The following table holds 11 crystals of the CsCl type. For each of them the lattice parameter a and longitudinal speed of sound were calculated with PET-MAD-S 1.6, and the program used was UPET 0.3.1.

| crystal | a (Å) | longitudinal speed of sound (km/s) |
|---|---|---|
| MgRh | 3.087 | 5.36 |
| AlPd | 3.051 | 5.34 |
| ZrRu | 3.270 | 4.94 |
| CaLi | 3.984 | 4.94 |
| ScCd | 3.532 | 4.35 |
| YCd | 3.738 | 4.09 |
| TaW | 3.230 | 3.83 |
| LaTe | 3.947 | 3.37 |
| LaCd | 3.919 | 2.98 |
| KBr | 3.985 | 2.83 |
| CsI | 4.600 | 2.26 |

If we compare two crystals, the one with the larger lattice parameter a will in most cases have the lower longitudinal speed of sound. One exception: CaLi has a larger lattice parameter a than TaW (3.984 Å against 3.230 Å), while its longitudinal speed of sound is higher (4.94 km/s against 3.83 km/s).

The series ScCd 4.35 km/s, YCd 4.09 km/s, LaCd 2.98 km/s differs in one element only, taken from successive rows of one group. The longitudinal speed of sound falls at every step. The longitudinal speed of sound ranges from 2.26 km/s for CsI up to 5.36 km/s for MgRh.